**C-axis phonon-limited resistivity at 300 K, minimum optical phonon frequency and elastic constant C12 for a set of crystals that contain titanium**

For 7 crystals that contain titanium, the c-axis phonon-limited resistivity at 300 K, minimum optical phonon frequency and elastic constant C12 were calculated with PBEsol, using the unnamed plane-wave code, and are given in the following table.

```json
[
  {"crystal": "TiAl5Rh (P4/mmm)", "c-axis phonon-limited resistivity at 300 K (μΩ cm)": 22, "min. optical phonon at Γ (cm⁻¹)": 163.6, "C12 (GPa)": 50.7},
  {"crystal": "TiB2 (P6/mmm)", "c-axis phonon-limited resistivity at 300 K (μΩ cm)": 8, "min. optical phonon at Γ (cm⁻¹)": 526.0, "C12 (GPa)": 71.6},
  {"crystal": "TiVMoC2 (R3m)", "c-axis phonon-limited resistivity at 300 K (μΩ cm)": 19, "min. optical phonon at Γ (cm⁻¹)": 156.3, "C12 (GPa)": 104.2},
  {"crystal": "Ti2NbAl5 (P4/mmm)", "c-axis phonon-limited resistivity at 300 K (μΩ cm)": 31, "min. optical phonon at Γ (cm⁻¹)": 132.0, "C12 (GPa)": 109.7},
  {"crystal": "Hf2TiC3 (I4/mmm)", "c-axis phonon-limited resistivity at 300 K (μΩ cm)": 19, "min. optical phonon at Γ (cm⁻¹)": 137.0, "C12 (GPa)": 146.8},
  {"crystal": "Ti3Ru2W (P4/mmm)", "c-axis phonon-limited resistivity at 300 K (μΩ cm)": 13, "min. optical phonon at Γ (cm⁻¹)": 101.4, "C12 (GPa)": 161.0},
  {"crystal": "TiMo3N4 (P-6m2)", "c-axis phonon-limited resistivity at 300 K (μΩ cm)": 123, "min. optical phonon at Γ (cm⁻¹)": 132.1, "C12 (GPa)": 197.8}
]
```

Of all crystals listed, TiMo3N4 has the highest elastic constant C12 (197.8 GPa) and TiAl5Rh the lowest (50.7 GPa). Crystals with a higher minimum optical phonon frequency tend to have a lower elastic constant C12. The tendency does not hold for TiB2 and TiAl5Rh. With a minimum optical phonon frequency of 526.0 cm⁻¹, TiB2 exceeds TiAl5Rh (163.6 cm⁻¹), but the elastic constant C12 of TiB2, 71.6 GPa, is higher than that of TiAl5Rh, 50.7 GPa. Although the minimum optical phonon frequency of Ti2NbAl5 (132.0 cm⁻¹) is close to that of TiMo3N4 (132.1 cm⁻¹), their elastic constant C12 differs markedly: 109.7 GPa against 197.8 GPa.